## A table of formation energies for crystals of space group Cm

Using VASP 6.6.1 with PBE, I calculated the formation energies of 15 crystals of space group Cm, and these are the values. I list the mean atomic mass for reference. It comes from the formula, not from the calculations.

<table>
<tr><th>crystal</th><th>mean atomic mass (u)</th><th>formation energy (eV/atom)</th></tr>
<tr><td>Cd10Te8SeS</td><td>112.80</td><td>-0.472</td></tr>
<tr><td>Cd2TeSe</td><td>107.85</td><td>-0.524</td></tr>
<tr><td>Ge4SnTe4S</td><td>95.17</td><td>-0.135</td></tr>
<tr><td>BiPSe4</td><td>92.64</td><td>0.004</td></tr>
<tr><td>Ni5Pt3Si8</td><td>68.96</td><td>-0.564</td></tr>
<tr><td>Ga3AlAs4</td><td>66.98</td><td>-0.370</td></tr>
<tr><td>Ga5As2PN2</td><td>55.74</td><td>-0.213</td></tr>
<tr><td>Al4TeSe2S</td><td>53.19</td><td>-0.405</td></tr>
<tr><td>MnCdO2</td><td>49.84</td><td>-1.166</td></tr>
<tr><td>ZnCdCu4O6</td><td>44.00</td><td>-0.625</td></tr>
<tr><td>Al2GaIn2N5</td><td>42.34</td><td>-0.569</td></tr>
<tr><td>ZrSiSn2O8</td><td>40.39</td><td>-2.125</td></tr>
<tr><td>V3MoO8</td><td>31.40</td><td>-2.240</td></tr>
<tr><td>ScAl4InN6</td><td>29.31</td><td>-0.929</td></tr>
<tr><td>B8PN7</td><td>13.47</td><td>-0.867</td></tr>
</table>

Of all entries, BiPSe4 shows the highest formation energy, at 0.004 eV/atom, while the lowest formation energy belongs to V3MoO8, at -2.240 eV/atom. The mean atomic mass and the formation energy tend to go together: a higher mean atomic mass mostly comes with a higher formation energy. This does not hold for Cd2TeSe and Ga5As2PN2. With 107.85 u against 55.74 u, Cd2TeSe has the higher mean atomic mass, yet its formation energy is lower: -0.524 eV/atom against -0.213 eV/atom.